## Maximum zone-centre phonon frequency without LO shift and bulk modulus of crystals of space group P3m1

The calculations cover 10 crystals of space group P3m1. They were run with PW91 in SIESTA. The table collects the resulting maximum zone-centre phonon frequency without LO shift and bulk modulus.

| crystal | max. phonon at Γ, no LO shift (cm⁻¹) | bulk modulus (GPa) |
|---|---|---|
| Si2SnC3 | 851.4 | 168 |
| MgSnN2 | 628.0 | 109 |
| InBSbAs | 563.8 | 61 |
| Mg3TeSeS | 345.4 | 42 |
| AlIn2Sb2P | 314.3 | 46 |
| AlGaBiSb | 302.0 | 42 |
| Hg2SeS | 259.9 | 62 |
| Cd3TeSeS | 258.7 | 46 |
| CdHgTeS | 248.8 | 45 |
| HgCdTe2 | 145.2 | 39 |

Crystals with a higher bulk modulus mostly have a higher maximum zone-centre phonon frequency without LO shift as well. This is a tendency, not a strict rule. One exception is Hg2SeS against Mg3TeSeS. Hg2SeS has the higher bulk modulus (62 GPa against 42 GPa). Yet its maximum zone-centre phonon frequency without LO shift is lower: 259.9 cm⁻¹ against 345.4 cm⁻¹.